Below are the volume per atom and density of 8 elemental crystals. None of these numbers are measured. They come from RPBE+D3(BJ) calculations done in GPAW.

| crystal | structure | volume per atom (Å³) | density (g/cm³) |
|---|---|---|---|
| Ir | fcc | 12.9 | 24.65 |
| Mo | bcc | 13.6 | 11.73 |
| Pd | fcc | 13.0 | 13.63 |
| Os | hcp | 12.9 | 24.47 |
| Ru | hcp | 12.3 | 13.59 |
| K | bcc | 78.5 | 0.83 |
| Sn | diamond | 31.6 | 6.24 |
| Ge | diamond | 21.3 | 5.65 |

If you compare densities and volumes per atom, the crystals with the higher densities mostly have the smaller volumes per atom. The trend does not hold everywhere. Ir has a higher density than Ru (24.65 g/cm³ vs. 13.59 g/cm³), and still its volume per atom (12.9 Å³) is larger than that of Ru (12.3 Å³). Although the atoms of Ir take up more room than those of Ru, Ir is denser. This comes down to mass. The mean atomic mass is 192.2 u for Ir and 101.1 u for Ru, and since density is mean atomic mass divided by volume per atom, the higher mass wins out. At the top end of the density column sits Ir with 24.65 g/cm³. At the bottom end sits K with 0.83 g/cm³.